The table lists the net spin moments per atom of 10 crystals that contain ruthenium, as calculated with rSCAN in VASP. The geometries used here were obtained from an earlier relaxation with r2SCAN. Unlike the other columns, the mean atomic mass follows from the formula alone.

```
crystal             mean atomic mass (u)  net moment per atom (μB)
CoRu (NiAs type)                    80.0                      1.07
Zr3VRuMoSi3 (Pm)                    67.3                      0.28
FeRuBi2O6 (R-3m)                    67.1                      0.60
AlRuBi2O6 (R-3)                     64.2                      0.10
AlRuBi2O6 (R-3m)                    64.2                      0.10
Ba3Ru2O7 (I4/mmm)                   60.5                      0.36
Sr3Ru2O7 (I4/mmm)                   48.1                      0.34
Sr2ZrRuO6 (P4/mmm)                  46.4                      0.22
Ca3Ru2O7 (I4/mmm)                   36.2                      0.34
Ca2RuO4 (Cmce)                      35.0                      0.29
```

Across the table, the net spin moment per atom shows no clear dependence on the mean atomic mass.